Here are 11 crystals of space group P3m1 that contain carbon. Their minimum direct gaps were calculated with PBE0@PBE in GPAW 26.7.0. Geometries come from an earlier relaxation with PBE. The mean atomic mass column is taken from the formula, not calculated.

\begin{tabular}{lrr}
\hline
crystal & mean atomic mass (u) & minimum direct gap (eV) \\
\hline
ZrCdSeC & 73.7 & 2.314 \\
Si5PbC6 & 35.0 & 2.458 \\
ZrSiC2 & 35.8 & 2.603 \\
HfSiC2 & 57.6 & 2.650 \\
SiSnC2 & 42.7 & 3.488 \\
CaBe2CS & 20.4 & 3.863 \\
SnC3O8 & 23.6 & 3.938 \\
Si5SnC6 & 27.6 & 4.087 \\
SiC & 20.0 & 4.562 \\
SiC2 & 17.4 & 4.769 \\
Si5GeC6 & 23.8 & 4.777 \\
\hline
\end{tabular}

The minimum direct gap ranges from 2.314 eV for ZrCdSeC to 4.777 eV for Si5GeC6. The minimum direct gap and the mean atomic mass tend to move in opposite directions: larger minimum direct gap, lower mean atomic mass. An exception: HfSiC2 has a larger minimum direct gap than Si5PbC6 (2.650 eV, 2.458 eV), and still its mean atomic mass is higher (57.6 u, 35.0 u). The minimum direct gap drops steadily down the group: Si5GeC6 4.777 eV, Si5SnC6 4.087 eV, Si5PbC6 2.458 eV.